## Results for films that contain silicon: work function and density of states near the Fermi level

This report covers 9 films that contain silicon. For each of them I calculated the work function and density of states near the Fermi level with LDA in Quantum ESPRESSO 7.5, and the table gives the values. The starting point was a set of structures relaxed earlier with PBEsol.

| crystal | crystal structure | film | work function (eV) | DOS within 0.2 eV of the Fermi level (states/eV per atom) |
|---|---|---|---|---|
| TiSiGe(001) | C2/c | 6.5 Å | 4.2 | 0.961 |
| Ti2SiGe(010) | – | 7 Å, Ge at the surface | 4.2 | 0.756 |
| VCrSi4(0001) | – | 8 Å, Cr at the surface | 4.7 | 0.730 |
| MnSi(001) | P2_13 | 8.9 Å | 4.6 | 0.708 |
| NbWSi4(100) | – | 8 Å, Si at the surface | 4.4 | 0.579 |
| TiNiSi2(100) | Pmn2_1 | 9.5 Å | 4.5 | 0.486 |
| CoPtSiGe(001) | P2_1 | 11.0 Å | 5.4 | 0.431 |
| CoNi3Si4(001) | – | 11 Å, Co at the surface | 4.7 | 0.359 |
| NiSi2(111) | fluorite | 15.6 Å | 4.8 | 0.327 |

- On the whole, a smaller work function is mostly found in the crystals whose density of states near the Fermi level is higher.
- The trend fails for VCrSi4(0001) and TiNiSi2(100). VCrSi4(0001) leads in density of states near the Fermi level, 0.730 states/eV per atom to 0.486 states/eV per atom, and yet its work function of 4.7 eV is larger than the 4.5 eV of TiNiSi2(100).
- TiSiGe(001) comes out with the highest density of states near the Fermi level in the table, 0.961 states/eV per atom, while the lowest density of states near the Fermi level, 0.327 states/eV per atom, belongs to NiSi2(111).
- Averaged over the 3 crystals that contain nickel, the density of states near the Fermi level is 0.391 states/eV per atom. For the rest it is 0.694 states/eV per atom.